## Densities of states near the Fermi level for a set of crystals that contain silicon

For 9 crystals that contain silicon, the densities of states near the Fermi level were calculated with optB88-vdW using SIESTA and are given below. Before the present calculations, all structures had been relaxed using PBEsol. The mean atomic mass is not a result of the calculations but follows from the chemical formula.

```json
[
  {"crystal": "Si7Sn", "structure": "P3m1", "DOS within 0.2 eV of the Fermi level (states/eV per atom)": 0.087, "mean atomic mass (u)": 39},
  {"crystal": "Co3WSi4", "structure": "R3", "DOS within 0.2 eV of the Fermi level (states/eV per atom)": 0.734, "mean atomic mass (u)": 59},
  {"crystal": "PdSiGe", "structure": "P4/nmm", "DOS within 0.2 eV of the Fermi level (states/eV per atom)": 0.464, "mean atomic mass (u)": 69},
  {"crystal": "SiGe4Sn3", "structure": "P-43m", "DOS within 0.2 eV of the Fermi level (states/eV per atom)": 0.016, "mean atomic mass (u)": 84},
  {"crystal": "CoPtSi", "structure": "P6_3/mmc", "DOS within 0.2 eV of the Fermi level (states/eV per atom)": 0.571, "mean atomic mass (u)": 94},
  {"crystal": "La2NiSiO6", "structure": "P4/mmm", "DOS within 0.2 eV of the Fermi level (states/eV per atom)": 0.158, "mean atomic mass (u)": 46},
  {"crystal": "La2ZnSi2Pb", "structure": "Imm2", "DOS within 0.2 eV of the Fermi level (states/eV per atom)": 0.385, "mean atomic mass (u)": 101},
  {"crystal": "Mn2ZnNi4Si", "structure": "R-3m", "DOS within 0.2 eV of the Fermi level (states/eV per atom)": 0.615, "mean atomic mass (u)": 55},
  {"crystal": "TaWSi4", "structure": "P4/mmm", "DOS within 0.2 eV of the Fermi level (states/eV per atom)": 0.215, "mean atomic mass (u)": 80}
]
```

No consistent connection is found here between mean atomic mass and density of states near the Fermi level. The highest density of states near the Fermi level in the table is found for Co3WSi4 (0.734 states/eV per atom), the lowest for SiGe4Sn3 (0.016 states/eV per atom).